Calculated formation energy and volume per atom are given for 11 crystals of three elements, using revPBE+D3 as implemented in SIESTA.

```
crystal   structure  formation energy (eV/atom)  volume per atom (Å³)
Zn2CdTe3     C222_1                     −0.3050                 30.98
HgCdSe2         R3m                     −0.4009                 29.35
Hg3SeS2        Imm2                     −0.2463                 27.09
Cd3SeS2        Imm2                     −0.6973                 26.31
Al2SbP           Cm                     −0.3737                 24.66
Na9SbP2        Immm                     −0.3626                 22.87
Cu2SnS3          Cc                     −0.4221                 20.07
Sr2CaO3       P-3m1                     −2.9471                 16.17
In4GeO8        C2/m                     −1.5110                 13.69
AlInO3           Cm                     −2.1033                 11.33
AlGa3O6          Cm                     −2.1090                 10.48
```

Where the volume per atom is larger, the formation energy is usually higher too. An exception is HgCdSe2, whose volume per atom of 29.35 Å³ exceeds that of Na9SbP2 (22.87 Å³), yet whose formation energy (−0.4009 eV/atom) is lower than that of Na9SbP2 (−0.3626 eV/atom). A further exception is Sr2CaO3: its volume per atom of 16.17 Å³ is larger than the 11.33 Å³ of AlInO3, yet its formation energy of −2.9471 eV/atom is lower than that of AlInO3 (−2.1033 eV/atom). The 4 crystals that contain oxygen have a mean volume per atom of 12.92 Å³, the others 25.90 Å³.